**Crystals that contain oxygen: calculated mean nearest-neighbour distance, band gap and formation energy**

The table lists mean nearest-neighbour distance, band gap and formation energy for 7 crystals that contain oxygen. All values were calculated with rev-vdW-DF2 in VASP 6.6.1.

| crystal | mean nearest-neighbour distance (Å) | band gap (eV) | formation energy (eV/atom) |
|---|---|---|---|
| NbPb3PO8 (R3m) | 1.8682 | 2.8 | -2.04 |
| GaCuO2 (Cmc2_1) | 1.9079 | 0.0 | -1.18 |
| ZnCu2SnO4 (I4mm) | 1.9984 | 0.0 | -0.91 |
| SiPb5O8 (P-1) | 2.0108 | 2.0 | -1.50 |
| MgSnO2 (Amm2) | 2.1153 | 0.6 | -1.86 |
| MoO2 (fluorite) | 2.1354 | 0.2 | -1.87 |
| TiNiBr2O2 (Pmm2) | 2.1444 | 0.2 | -1.74 |

Where the band gap is larger, the formation energy is usually lower. SiPb5O8 and MoO2 go against the tendency. The band gap is larger for SiPb5O8, at 2.0 eV against 0.2 eV. Its formation energy is still higher, at -1.50 eV/atom against -1.87 eV/atom.